Crystals of space group R3m: minimum optical phonon frequency, density and maximum zone-centre phonon frequency without LO shift

For 13 crystals of space group R3m I calculated the minimum optical phonon frequency, density and maximum zone-centre phonon frequency without LO shift with PET-OMat-S+D3(BJ), using UPET. The results are in the table below.

```
crystal      min. optical phonon at Γ (cm⁻¹)  density (g/cm³)  max. phonon at Γ, no LO shift (cm⁻¹)
InSb3Te3Se3                             21.8             6.39                                 190.7
Sb3AsTe4Se2                             21.8             6.36                                 191.6
LuTlPI                                  52.4             7.38                                 261.9
In4As3P                                 34.4             5.34                                 305.8
Ga4TeSe2S                               20.8             4.97                                 306.0
InAlSb2                                 28.5             5.00                                 306.8
AlInAs2                                 46.6             4.74                                 347.8
Ga2AsP                                  62.6             4.73                                 352.6
AlGa4As3P2                              44.3             4.52                                 441.4
Al4GaAs4P                               47.5             3.79                                 441.4
K4PbSeC                                 19.3             2.93                                 619.3
GaBP2                                  120.7             3.80                                 724.0
Al2O3                                  226.7             3.71                                 857.4
```

The highest density in the table belongs to LuTlPI (7.38 g/cm³), the lowest to K4PbSeC (2.93 g/cm³). Crystals with a higher density mostly have a lower maximum zone-centre phonon frequency without LO shift, though not in every case. One case against the trend: for LuTlPI the density is 7.38 g/cm³ and the maximum zone-centre phonon frequency without LO shift is 261.9 cm⁻¹, for InSb3Te3Se3 the density is 6.39 g/cm³ and the maximum zone-centre phonon frequency without LO shift is 190.7 cm⁻¹. The higher density here comes with the higher maximum zone-centre phonon frequency without LO shift. Averaged over the 3 crystals that contain antimony, the density is 5.92 g/cm³, against 4.59 g/cm³ for the rest. With almost equal densities, 3.79 g/cm³ for Al4GaAs4P and 3.80 g/cm³ for GaBP2, the two still differ clearly in maximum zone-centre phonon frequency without LO shift: 441.4 cm⁻¹ against 724.0 cm⁻¹.